Crystals of space group P4/mmm that contain oxygen: band gaps

This table lists the band gaps of 18 crystals of space group P4/mmm that contain oxygen, which I calculated with HSE06 in VASP 6.6.1. I took the crystal structures as relaxed with r2SCAN and did not relax them again. The mean atomic mass follows from the chemical formula alone, so it is not a computed result.

| crystal | band gap (eV) | mean atomic mass (u) |
|---|---|---|
| Mg2ScNbO6 | 2.36 | 28 |
| BaCaTi2O6 | 3.23 | 37 |
| BaZrAl2O6 | 3.05 | 38 |
| MoTe3O12 | 1.53 | 42 |
| SrCaRu2O6 | 0.00 | 43 |
| Sr2VInO6 | 0.00 | 44 |
| BaCaNb2O6 | 0.00 | 46 |
| SrCaSn2O6 | 3.28 | 46 |
| Sr3HfMn2O9 | 0.00 | 46 |
| Sr2ScTaO6 | 2.62 | 50 |
| BaSrZr2O6 | 4.76 | 50 |
| KLaSn2O6 | 3.15 | 51 |
| Sr2TiPbO6 | 1.37 | 53 |
| W2TeO9 | 1.47 | 53 |
| Ce3ZrO8 | 3.53 | 53 |
| LuTi2BiO6 | 0.00 | 58 |
| WS2O | 0.00 | 66 |
| ScTaPb2O6 | 3.17 | 74 |

Across this table, the band gap shows no clear dependence on the mean atomic mass. The 3 crystals that contain zirconium have a mean band gap of 3.78 eV, the others one of 1.48 eV.